The table below lists the density of states near the Fermi level and work function of 10 films with (110) faces, all calculated with revPBE in GPAW. The atomic positions and cells were relaxed with PBE first, and the calculations here were run on those structures.

| crystal | crystal structure | film | DOS within 0.2 eV of the Fermi level (states/eV per atom) | work function (eV) |
|---|---|---|---|---|
| TiRu(110) | CsCl type | 13.1 Å | 0.637 | 4.262 |
| MnCo2Pd(110) | P4mm | 7.8 Å | 0.864 | 4.355 |
| TiVSi4(110) | F222 | 8.1 Å | 0.666 | 4.012 |
| ZnPt(110) | P4/mmm | 18.3 Å | 0.265 | 4.541 |
| Nb(110) | bcc | 4.7 Å | 1.398 | 4.293 |
| YAu(110) | CsCl type | 5.1 Å | 0.971 | 3.139 |
| TiCo2Pt(110) | – | 8 Å, Pt at the surface | 1.100 | 4.737 |
| Au(110) | fcc | 13.3 Å | 0.240 | 4.424 |
| NbC(110) | zinc blende | 10.3 Å | 0.463 | 3.728 |
| YInPb2P2S2(110) | – | 12 Å, In at the surface | 0.249 | 4.330 |

Of all the crystals listed, TiCo2Pt(110) has the largest work function and YAu(110) the smallest work function: 4.737 eV and 3.139 eV, respectively. Comparing the density of states near the Fermi level with the work function across the table, there is no clear pattern.